**Calculated maximum atomic spin moment and gap between filled and empty levels for point defects in crystals that contain silicon**

Listed here are 6 point defects in crystals that contain silicon, each with its maximum atomic spin moment and gap between filled and empty levels as calculated in VASP at the r2SCAN+D4 level. The crystal structures used here had been relaxed beforehand with r2SCAN.

```
crystal  crystal structure                                      defect  max. spin moment of an atom (μB)  gap between filled and empty levels (eV)
LiSi2N3             Cmc2_1            H interstitial, cell of 37 atoms                             0.058                                     1.492
Al2SiO5                P-1  Si vacancy (site 1 of 2), cell of 31 atoms                             0.740                                     1.219
ZnSiO3                Imm2                                     16.7% N                             0.538                                     0.921
BaSi6N8               Imm2                                     12.5% C                             0.338                                     0.609
SiN2                  Pa-3                  Sb-doped, cell of 24 atoms                             0.238                                     0.206
SrSiO3    cubic perovskite                  Sb-doped, cell of 40 atoms                             0.322                                     0.000
```

The largest gap between filled and empty levels in the table belongs to the H interstitial in LiSi2N3 (1.492 eV), and the smallest to Sb-doped SrSiO3 (0.000 eV). The gap between filled and empty levels does not follow the maximum atomic spin moment in any recognisable pattern across this set.